# Values of band gaps for crystals of space group Fm-3m

The table lists the band gaps of 11 crystals of space group Fm-3m, calculated with LDA (VWN) in FLEUR. All structures used here had previously been relaxed with PBEsol. The column of mean atomic mass is derived from the formula rather than calculated.

```json
[
  {"crystal": "Ca2TiReO6", "mean atomic mass (u)": 41.02, "band gap (eV)": 0.00},
  {"crystal": "Co6NiRuSi16", "mean atomic mass (u)": 40.11, "band gap (eV)": 0.00},
  {"crystal": "Rb2SnI6", "mean atomic mass (u)": 116.78, "band gap (eV)": 0.00},
  {"crystal": "Cs2GaCuCl6", "mean atomic mass (u)": 61.18, "band gap (eV)": 0.00},
  {"crystal": "Cs2GaAuCl6", "mean atomic mass (u)": 74.52, "band gap (eV)": 0.00},
  {"crystal": "WMoO6", "mean atomic mass (u)": 46.97, "band gap (eV)": 0.16},
  {"crystal": "Cs2AlInH6", "mean atomic mass (u)": 41.37, "band gap (eV)": 0.19},
  {"crystal": "Cs2GaAgCl6", "mean atomic mass (u)": 65.61, "band gap (eV)": 0.56},
  {"crystal": "Cs2AgSbCl6", "mean atomic mass (u)": 70.81, "band gap (eV)": 1.07},
  {"crystal": "Cs2TeI6", "mean atomic mass (u)": 128.31, "band gap (eV)": 1.08},
  {"crystal": "Ba2ZrTiO6", "mean atomic mass (u)": 50.97, "band gap (eV)": 2.34}
]
```

In the series Cs2GaCuCl6 0.00 eV, Cs2GaAgCl6 0.56 eV, Cs2GaAuCl6 0.00 eV, one element descends its group while the band gap changes direction along the way. Across these crystals, the mean atomic mass gives no clear indication of the band gap. Band gaps calculated with LDA (VWN) are usually smaller than measured ones.